Below are 12 crystals of space group Pmm2 that contain sulfur. Their lattice parameter a and density were computed at the PBE level with SIESTA 5.4.2. The calculations do not produce the mean atomic mass. That value is fixed by the composition of each crystal. Volumes from PBE tend to be a little larger than measured ones. As a result, the densities come out slightly low.

```
crystal     mean atomic mass (u)  a (Å)  density (g/cm³)
CsInSO                     73.95   3.68              4.3
LiNbSO                     36.98   3.21              4.0
KInSO                      50.49   3.62              3.4
MgCuSeS                    49.72   3.97              3.6
CsAlSO                     51.99   3.36              3.7
InCuSO                     56.61   3.74              5.2
Zn2Hg2Te3S                118.35   4.35              6.6
CsGaSO                     62.67   3.45              4.3
Hg4Te3S                   152.15   4.54              7.7
ZnHgTeS                   106.41   4.21              6.5
ZnHgSeS                    94.25   4.09              6.2
BaVSO2                     50.47   3.77              4.7
```

A tendency appears when we sort by the lattice parameter a. As the lattice parameter a becomes larger, the density mostly becomes higher. An example against the trend is MgCuSeS compared with CsGaSO. With 3.97 Å against 3.45 Å, MgCuSeS has the larger lattice parameter a. Its density, however, is lower: 3.6 g/cm³ against 4.3 g/cm³.

Look at CsAlSO 3.36 Å, CsGaSO 3.45 Å, CsInSO 3.68 Å. The crystals differ only in one element, which descends its group. The lattice parameter a increases throughout. Consider only the 3 crystals that contain tellurium. Their mean lattice parameter a comes to 4.37 Å. The remaining crystals give a mean of 3.65 Å. Look at the column for the lattice parameter a. Its largest entry, 4.54 Å, is that of Hg4Te3S. Its smallest entry, 3.21 Å, is that of LiNbSO.